**Crystals that contain tin compared by maximum zone-centre phonon frequencies without LO shift**

For 11 crystals that contain tin, the maximum zone-centre phonon frequencies without LO shift were calculated with MACE-MPA-0, using MACE. The results are collected in the table that follows. The column for mean atomic mass stands apart from the others, since it is obtained from the formula alone.

<table>
<tr><th>crystal</th><th>structure</th><th>mean atomic mass (u)</th><th>max. phonon at Γ, no LO shift (cm⁻¹)</th></tr>
<tr><td>Sc2GeSnO7</td><td>Cm</td><td>36</td><td>879</td></tr>
<tr><td>In2GeSnO7</td><td>Cm</td><td>48</td><td>844</td></tr>
<tr><td>Si4SnC5</td><td>P3m1</td><td>29</td><td>826</td></tr>
<tr><td>CdCu2SnO4</td><td>P-3m1</td><td>53</td><td>642</td></tr>
<tr><td>InSnO4</td><td>I-4m2</td><td>50</td><td>555</td></tr>
<tr><td>Mn2ReSnC</td><td>P4/mmm</td><td>85</td><td>478</td></tr>
<tr><td>VSnO2</td><td>R-3m</td><td>50</td><td>421</td></tr>
<tr><td>SnS2</td><td>Pbcn</td><td>61</td><td>298</td></tr>
<tr><td>Mn3Al3IrSn</td><td>P-6m2</td><td>70</td><td>290</td></tr>
<tr><td>InCu6Sn</td><td>P4/mmm</td><td>77</td><td>189</td></tr>
<tr><td>Sn4PbSe5</td><td>I4/mmm</td><td>108</td><td>153</td></tr>
</table>

Where the mean atomic mass is higher, the maximum zone-centre phonon frequency without LO shift is generally lower. The trend fails for Mn2ReSnC against SnS2: Mn2ReSnC leads in mean atomic mass (85 u against 61 u), but its maximum zone-centre phonon frequency without LO shift is higher (478 cm⁻¹ against 298 cm⁻¹). The highest maximum zone-centre phonon frequency without LO shift in the table belongs to Sc2GeSnO7 (879 cm⁻¹), the lowest to Sn4PbSe5 (153 cm⁻¹).

Not every crystal in this list is known to be obtainable, and calculations of this sort cannot decide the question. A few exist only on paper.